8 films with (001) faces listed. Their maximum atomic spin moment and mean nearest-neighbour distance were calculated with PBEsol, run in VASP.

```
crystal,crystal structure,film,max. spin moment of an atom (μB),mean nearest-neighbour distance (Å)
MnFe2Se3(001),–,"8 Å, Fe at the surface",3.8,2.505
Fe2Ni(001),Cmcm,3.4 Å,2.9,2.357
EuTe(001),rock salt,9.6 Å,6.6,3.145
Co4Ni(001),Immm,12.2 Å,1.8,2.387
CoCu2(001),I4/mmm,11.0 Å,1.6,2.452
Fe2Co3(001),C2/m,11.9 Å,2.7,2.394
TiAu2(001),I4/mmm,16.9 Å,0.3,2.779
CoNi4(001),C2/m,5.2 Å,1.7,2.380
```

Mean nearest-neighbour distance shows no clear dependence on maximum atomic spin moment in these rows.